### Computed mean nearest-neighbour distance, band gap and formation energy for crystals of space group Fm-3m

The table lists the mean nearest-neighbour distance, band gap and formation energy of 17 crystals of space group Fm-3m, as calculated with SCAN in VASP. The mean atomic mass is not a calculated result. It follows directly from the chemical formula.

<table>
<tr><th>crystal</th><th>mean nearest-neighbour distance (Å)</th><th>mean atomic mass (u)</th><th>band gap (eV)</th><th>formation energy (eV/atom)</th></tr>
<tr><td>TaNbIr6</td><td>2.73</td><td>178.4</td><td>0.00</td><td>-0.7585</td></tr>
<tr><td>SrYPb6</td><td>3.47</td><td>177.5</td><td>0.00</td><td>-0.4603</td></tr>
<tr><td>Ag3Au</td><td>2.81</td><td>130.1</td><td>0.00</td><td>-0.0340</td></tr>
<tr><td>Pd3Sn</td><td>2.74</td><td>109.5</td><td>0.00</td><td>-0.4586</td></tr>
<tr><td>NiWPb2O6</td><td>2.10</td><td>75.3</td><td>2.30</td><td>-1.7399</td></tr>
<tr><td>BaSrHf2O6</td><td>2.23</td><td>67.8</td><td>4.21</td><td>-3.7461</td></tr>
<tr><td>Ba2ZrHfO6</td><td>2.25</td><td>64.0</td><td>3.89</td><td>-3.7317</td></tr>
<tr><td>Ba2HfTiO6</td><td>2.18</td><td>59.7</td><td>2.83</td><td>-3.6253</td></tr>
<tr><td>SrCaHf2O6</td><td>2.21</td><td>58.1</td><td>4.26</td><td>-3.6656</td></tr>
<tr><td>Rb2SnCl6</td><td>2.69</td><td>55.8</td><td>3.01</td><td>-1.7437</td></tr>
<tr><td>BaWF6</td><td>2.04</td><td>54.4</td><td>0.00</td><td>-3.0106</td></tr>
<tr><td>Rb2ZrCl6</td><td>2.72</td><td>52.8</td><td>4.02</td><td>-2.2829</td></tr>
<tr><td>Ba2TiNbO6</td><td>2.19</td><td>51.1</td><td>0.00</td><td>-3.3112</td></tr>
<tr><td>Ca6AuSiN2</td><td>2.59</td><td>49.4</td><td>0.00</td><td>-0.8588</td></tr>
<tr><td>Sr2TiSnO6</td><td>2.13</td><td>43.8</td><td>3.51</td><td>-3.0232</td></tr>
<tr><td>SrEuTi2O6</td><td>2.11</td><td>43.1</td><td>0.00</td><td>-3.5258</td></tr>
<tr><td>Ca6SiGeN2</td><td>2.59</td><td>36.9</td><td>0.00</td><td>-0.8083</td></tr>
</table>

The formation energy is highest for Ag3Au and lowest for BaSrHf2O6, with values of -0.0340 eV/atom and -3.7461 eV/atom respectively. In general, the band gap is smaller where the formation energy is higher.

One exception is given by NiWPb2O6 and Ba2TiNbO6, with values of formation energy of -1.7399 eV/atom and -3.3112 eV/atom and values of band gap of 2.30 eV and 0.00 eV. Here the crystal with the higher formation energy, NiWPb2O6, has the larger band gap. Against the tendency as well, a band gap of 3.01 eV is computed for Rb2SnCl6, which is larger than the 0.00 eV of SrEuTi2O6, although the formation energy of Rb2SnCl6 (-1.7437 eV/atom) is higher than that of SrEuTi2O6 (-3.5258 eV/atom). Although the formation energy is almost equal for BaWF6 (-3.0106 eV/atom) and Sr2TiSnO6 (-3.0232 eV/atom), the band gap differs clearly, at 0.00 eV against 3.51 eV. The 8 crystals that contain oxygen have a mean formation energy of -3.2961 eV/atom, against -1.1573 eV/atom for the remaining crystals.